Volume per atom, longitudinal speed of sound and elastic constant C13 computed for crystals that contain aluminium

The table lists 8 crystals that contain aluminium with their volume per atom, longitudinal speed of sound and elastic constant C13. Every value comes from my MACE-MPA-0 calculations in MACE 0.3.16.

```
crystal     structure  volume per atom (Å³)  longitudinal speed of sound (km/s)  C13 (GPa)
Zn2AlCuTe4      I-42m                 29.13                                 3.8      37.26
AlGa5As5P        P3m1                 23.21                                 5.1      38.45
Li2LaAl3       P6/mmm                 19.42                                 5.7      29.67
AlGa3PN3         P3m1                 13.28                                 6.5      68.54
Al3BP2N2        P-4m2                 13.10                                 8.7     100.38
YSc2AlN4       P4/mmm                 11.91                                 8.7     119.10
Ti2Al3C4     P6_3/mmc                 10.91                                10.1     118.85
SrHfAl2O6      P4/mmm                 10.29                                 7.0     104.03
```

Of all the crystals here, YSc2AlN4 has the highest elastic constant C13, 119.10 GPa, and Li2LaAl3 the lowest elastic constant C13, 29.67 GPa. I see a general trend: a higher longitudinal speed of sound usually comes with a higher elastic constant C13. I'd point out Li2LaAl3 and Zn2AlCuTe4 as a counterexample. Li2LaAl3 has a longitudinal speed of sound of 5.7 km/s and Zn2AlCuTe4 one of 3.8 km/s, while their elastic constants C13 are 29.67 GPa and 37.26 GPa, so the elastic constant C13 of Li2LaAl3 is lower.